## Table of outward shift of the neighbours and density of states near the Fermi level for point defects in crystals that contain germanium

The following table contains calculated outward shift of the neighbours and density of states near the Fermi level for 11 point defects in crystals that contain germanium. The calculations were done with PBE in VASP.

```
crystal     crystal structure                                                       defect  mean outward shift of neighbours (Å)  DOS within 0.4 eV of the Fermi level (states/eV per atom)
Si8GeC3                    Cm             Ge-on-C antisite (site 1 of 3), cell of 36 atoms                                 0.373                                                       0.11
GeFe2O4                spinel                          Fe-on-Ge antisite, cell of 28 atoms                                 0.128                                                       0.53
GeSn                 wurtzite                          Sn-on-Ge antisite, cell of 36 atoms                                 0.123                                                       0.09
Ni6SiGe                P4/mmm  Ge-on-Ni antisite (next to 8 Ni and 4 Si), cell of 32 atoms                                 0.028                                                       0.57
MoSiGe                   I4mm                                 Si vacancy, cell of 26 atoms                                −0.002                                                       0.41
BaSrZn2Ge2              P-6m2                                 Ba vacancy, cell of 23 atoms                                −0.017                                                       0.42
W3MoSi7Ge                Amm2    Si vacancy (next to 1 Mo, 5 Si and 4 W), cell of 23 atoms                                −0.028                                                       0.34
Pt4Si3Ge               Pmc2_1                          Si-on-Ge antisite, cell of 32 atoms                                −0.051                                                       0.26
SiGe4C5                    Cm                    C vacancy (site 2 of 5), cell of 29 atoms                                −0.164                                                       0.14
Si2GeC                   P3m1                                  C vacancy, cell of 35 atoms                                −0.253                                                       0.19
Si4GePb                  P3m1                   Si vacancy (site 1 of 4), cell of 23 atoms                                −0.280                                                       0.28
```

The outward shift of the neighbours ranges from −0.280 Å for the Si vacancy in Si4GePb to 0.373 Å for the Ge-on-C antisite in Si8GeC3. Within this set, the density of states near the Fermi level and the outward shift of the neighbours vary without any evident connection.